Crystals that contain indium: band gap, volume per atom, formation energy and density

The table below gathers 13 crystals that contain indium and gives their band gap, volume per atom, formation energy and density, all calculated with PBEsol+D3(BJ) in SIESTA.

```
crystal     structure  band gap (eV)  volume per atom (Å³)  formation energy (eV/atom)  density (g/cm³)
Ga2InAs3         Imm2            0.2                 24.21                      -0.236            5.475
In5As2P3        I-4m2            0.3                 26.21                      -0.144            5.174
Sr2In2O5         Ima2            1.1                 15.35                      -2.335            5.828
Cs2InTlF6       Fm-3m            3.6                 20.32                      -2.686            5.711
GaInH6N2F6         Cm            4.7                  9.53                      -1.690            3.622
AlGaInN3           Cm            1.4                 12.27                      -0.872            5.720
In4BiSbP2        Pmm2            0.0                 30.01                       0.025            5.894
Ga2InP3          Imm2            1.4                 21.56                      -0.274            4.456
GaIn4As5         Imm2            0.0                 26.77                      -0.171            5.605
Ca2In2O5         Ima2            1.1                 13.91                      -2.342            5.169
In2Si2O7         C2/m            2.7                 11.97                      -2.385            5.018
Ga2InN3          Imm2            0.8                 12.59                      -0.582            6.516
GaIn4Sb5         Imm2            0.0                 32.76                      -0.008            5.767
```

In most cases, the crystals with the larger volume per atom turn out to be the ones with the smaller band gap. Ga2InP3 and Ga2InN3 go against the tendency: Ga2InP3 has the larger volume per atom of the two (21.56 Å³ against 12.59 Å³), while its band gap is larger (1.4 eV against 0.8 eV). Replacing a single element with the next one down its group of the periodic table raises the volume per atom at every step: Ga2InN3 12.59 Å³, Ga2InP3 21.56 Å³, Ga2InAs3 24.21 Å³.